**Maximum atomic spin moment and formation energy of crystals of space group P6_3/mmc**

We calculate the maximum atomic spin moment and formation energy of 8 crystals of space group P6_3/mmc with PBE in VASP, and the following table reports the results.

| crystal | max. spin moment of an atom (μB) | formation energy (eV/atom) |
|---|---|---|
| GaTl2Ni3 | 0.0 | 0.101 |
| YCoP | 0.2 | −1.085 |
| Y10NiHg3 | 0.0 | −0.345 |
| Y10Tl3Fe | 0.0 | −0.235 |
| Ta2V3Ge | 0.0 | −0.250 |
| Ni3Mo2Si | 0.0 | −0.336 |
| Co2Rh3B2C2 | 0.0 | 0.070 |
| CsCuCl3 | 0.5 | −1.130 |

Crystals with a higher formation energy mostly have a smaller maximum atomic spin moment. The formation energy spans a range from −1.130 eV/atom for CsCuCl3 to 0.101 eV/atom for GaTl2Ni3.